Each of the 13 sheets that contain antimony in the table was calculated with PBE+D3(BJ) in Quantum ESPRESSO 7.5, and the rows give the resulting band gap, mean nearest-neighbour distance and layer spacing.

```
crystal                       form  band gap (eV)  mean nearest-neighbour distance (Å)  layer spacing (Å)
InSbSe3                   2 layers          0.446                                2.771             9.2588
Sb2TeSeS                  3 layers          0.243                                2.826             9.4416
BiSb3Te6                  2 layers          0.427                                3.024            10.0169
BiSbSe3                   2 layers          0.379                                2.861             9.4679
BiSbTe2Se                 2 layers          0.448                                3.012             9.8837
Bi3SbTe6                  2 layers          0.513                                3.059            10.0970
Sb2TeSe2                  3 layers          0.320                                2.879             9.5496
Sb2Te2Se      parallel, Te over Sb          0.394                                2.949            10.1510
Sb2Te3     turned 180°, Te over Te          0.549                                3.024            11.1488
GaSbTeSe2                 2 layers          0.000                                2.763             9.4282
BiSbTe3       parallel, Te over Te          0.642                                3.050            11.2292
LiSbSe2                   2 layers          0.000                                2.679            11.6270
Sb2Te2S                   2 layers          0.326                                2.902             9.6602
```

- A mean band gap of 0.279 eV is found for the 8 crystals that contain selenium, compared with 0.491 eV for all others.
- As a rule, where the band gap is larger, the mean nearest-neighbour distance is larger too.
- Compare InSbSe3 with Sb2Te2S: although InSbSe3 has the larger band gap, 0.446 eV as opposed to 0.326 eV, its mean nearest-neighbour distance (2.771 Å) is smaller than that of Sb2Te2S (2.902 Å).